Results for crystals that contain scandium: band gaps

We calculate band gaps for 11 crystals that contain scandium with PBEsol, running GPAW, and list the results below. Unlike the other columns, the mean atomic mass is read off the formula rather than computed. Band gaps from PBEsol are usually smaller than measured ones.

```
crystal             band gap (eV)  mean atomic mass (u)
ScTe (P6_3/mmc)             0.000                  86.3
Sc3Pb (I4/mmm)              0.000                  85.5
ScTaPb2O6 (P4/mmm)          1.936                  73.6
Sc3Sn (Cu3Au type)          0.000                  63.4
ScZn4 (I4/mmm)              0.000                  61.3
ScInCo6N2 (P4/mmm)          0.000                  54.1
YSc2In3N6 (C2/m)            1.851                  50.6
ScTaO4 (P-4m2)              2.490                  48.3
ScAgO2 (R-3m)               2.174                  46.2
YScB2S6 (R-3)               1.612                  34.8
ScF3 (R-3c)                 6.009                  25.5
```

- The band gap and the mean atomic mass tend to move in opposite directions: a larger band gap usually comes with a lower mean atomic mass.
- ScTaPb2O6 and ScInCo6N2 do not fit the tendency. With the larger band gap (1.936 eV against 0.000 eV), ScTaPb2O6 still has the higher mean atomic mass (73.6 u against 54.1 u).
- The comparison of ScTaO4 with YScB2S6 yields a further exception. Here ScTaO4 shows the larger band gap, 2.490 eV against 1.612 eV for YScB2S6, and still its mean atomic mass is higher, namely 48.3 u rather than 34.8 u.